## Screening of films with (11-20) faces by surface energy and mean nearest-neighbour distance

For this screening we calculated the surface energy and mean nearest-neighbour distance of 16 films with (11-20) faces using SevenNet-0 as implemented in SevenNet, and the results are collected in the table.

\begin{tabular}{lrrrr}
\hline
crystal & crystal structure & film & surface energy (J/m²) & mean nearest-neighbour distance (Å) \\
\hline
Zr3NbC4(11-20) & R-3m & 4.9 Å & 3.10 & 2.25 \\
MnCo(11-20) & WC type & 6.1 Å & 2.20 & 2.43 \\
NiPt(11-20) & R-3m & 9.4 Å & 1.98 & 2.55 \\
NiPd(11-20) & R-3m & 8.0 Å & 1.60 & 2.49 \\
MnCoGe(11-20) & P6\_3/mmc & 6.1 Å & 1.55 & 2.43 \\
MoP(11-20) & WC type & 8.1 Å & 1.50 & 2.41 \\
ZnGeN2(11-20) & R3m & 6.4 Å & 1.07 & 1.86 \\
Ca2NF(11-20) & R-3m & 7.1 Å & 0.92 & 2.28 \\
AgAu(11-20) & WC type & 5.9 Å & 0.86 & 2.79 \\
YTlS2(11-20) & R-3m & 5.9 Å & 0.70 & 2.79 \\
AlIn2AsP2(11-20) & P3m1 & 8.3 Å & 0.54 & 2.46 \\
Mn2BiSb(11-20) & P-6m2 & 4.2 Å & 0.54 & 2.68 \\
TaPbSe2(11-20) & P-6m2 & 5.2 Å & 0.53 & 2.67 \\
Mg4AlSb(11-20) & R-3m & 4.7 Å & 0.49 & 2.86 \\
KIn2AgSe2(11-20) & P-3m1 & 8.1 Å & 0.24 & 2.82 \\
AlAuTe2(11-20) & R3m & 6.7 Å & 0.06 & 2.63 \\
\hline
\end{tabular}

Sorting the table by surface energy shows that the mean nearest-neighbour distance mostly goes the other way, so a higher surface energy tends to go with a smaller mean nearest-neighbour distance. Not every crystal fits, though. NiPt(11-20) has a surface energy of 1.98 J/m² against 0.92 J/m² for Ca2NF(11-20), but its mean nearest-neighbour distance, at 2.55 Å, is larger than the 2.28 Å of Ca2NF(11-20). MnCo(11-20) does not follow the tendency either. Its surface energy of 2.20 J/m² is higher than the 1.07 J/m² of ZnGeN2(11-20), while its mean nearest-neighbour distance of 2.43 Å is larger than that of ZnGeN2(11-20), which is 1.86 Å. At the top of the range, the surface energy of Zr3NbC4(11-20) is highest, at 3.10 J/m². At the bottom sits AlAuTe2(11-20), with 0.06 J/m².